For 10 crystals of space group R3m, the densities of states near the Fermi level were computed at the AM05 level with Quantum ESPRESSO. The values are given in the table. The crystal structures had been relaxed with r2SCAN before these calculations. Values of the mean atomic mass were taken from the formula of each crystal rather than from the calculations.

| crystal | mean atomic mass (u) | DOS within 0.2 eV of the Fermi level (states/eV per atom) |
|---|---|---|
| Ti3Mo2C2N3 | 40.15 | 0.44 |
| AlGa4As3N2 | 55.87 | 0.07 |
| ZrNbSiC | 56.06 | 0.73 |
| Ti2Ta2NbC5 | 61.06 | 0.31 |
| FeNi2Pd | 69.91 | 1.27 |
| AlGa4Sb3N2 | 69.92 | 0.17 |
| ZnGeAs2 | 71.96 | 0.16 |
| HfNbSiC | 77.87 | 0.73 |
| LaY | 113.91 | 1.56 |
| GePb2C | 124.76 | 0.24 |

The extremes of the density of states near the Fermi level were 1.56 states/eV per atom for LaY and 0.07 states/eV per atom for AlGa4As3N2. No clear relation between the mean atomic mass and the density of states near the Fermi level was found in this table. The 3 crystals that contain nitrogen had a mean density of states near the Fermi level of 0.23 states/eV per atom, compared with 0.71 states/eV per atom for the others.